**Calculated Young's modulus and transverse speed of sound of crystals that contain boron**

Each row gives one of 9 crystals that contain boron. The columns hold the Young's modulus and transverse speed of sound, as calculated with SevenNet-0 in SevenNet 0.13.0.

| crystal | Young's modulus (GPa) | transverse speed of sound (km/s) |
|---|---|---|
| AlB4N5 (R3m) | 470.8 | 7.35 |
| B2PN (I-42d) | 211.3 | 4.99 |
| Co4B3 (C2/c) | 271.1 | 3.63 |
| HfVB2 (P4/mmm) | 249.7 | 3.37 |
| Ga3BP4 (P-43m) | 95.7 | 3.04 |
| Al4BSb2As3 (Imm2) | 75.6 | 2.62 |
| GaBAs2 (I-42d) | 84.3 | 2.46 |
| La2BC3 (Amm2) | 75.7 | 2.33 |
| La3Fe4Ir4B6 (Fmm2) | 148.1 | 2.25 |

Where the Young's modulus is higher, the transverse speed of sound is mostly higher too. La3Fe4Ir4B6 has a higher Young's modulus than Al4BSb2As3, at 148.1 GPa against 75.6 GPa. Yet its transverse speed of sound is lower, at 2.25 km/s against 2.62 km/s. The Young's modulus ranges from 75.6 GPa for Al4BSb2As3 to 470.8 GPa for AlB4N5.